## Computed band gap, effective hole mass, effective electron mass and formation energy for crystals of space group Cmcm

This memo covers 10 crystals of space group Cmcm. Their band gap, effective hole mass, effective electron mass and formation energy come from rev-vdW-DF2 calculations run in VASP 6.6.1 and are given in the table that follows.

| crystal | band gap (eV) | hole mass (mₑ) | electron mass (mₑ) | formation energy (eV/atom) |
|---|---|---|---|---|
| AlGaBN3 | 2.351 | 0.940 | 0.381 | -0.71 |
| Ge2O3 | 2.288 | 1.701 | 0.829 | -1.48 |
| AlInBN3 | 1.204 | 0.900 | 0.307 | -0.43 |
| CuBiTeCl2 | 1.200 | 1.138 | 0.355 | -0.57 |
| GaInBN3 | 0.709 | 0.378 | 0.232 | -0.09 |
| YAlBN3 | 0.642 | 0.894 | 0.470 | -0.97 |
| B3PN2 | 0.621 | 0.223 | 0.484 | -0.65 |
| Ge2SbSe2I3 | 0.505 | 1.487 | 0.290 | -0.40 |
| GeS | 0.420 | 0.133 | 0.268 | -0.36 |
| SnS | 0.327 | 0.120 | 0.203 | -0.59 |

Of the crystals listed, AlGaBN3 has the largest band gap (2.351 eV) and SnS has the smallest band gap (0.327 eV). The table shows a positive tendency between band gap and effective hole mass. A larger band gap mostly comes with a larger effective hole mass. A counterexample: AlInBN3 (band gap 1.204 eV, effective hole mass 0.900 mₑ) and Ge2SbSe2I3 (band gap 0.505 eV, effective hole mass 1.487 mₑ). The band gap of AlInBN3 is larger, yet its effective hole mass is smaller.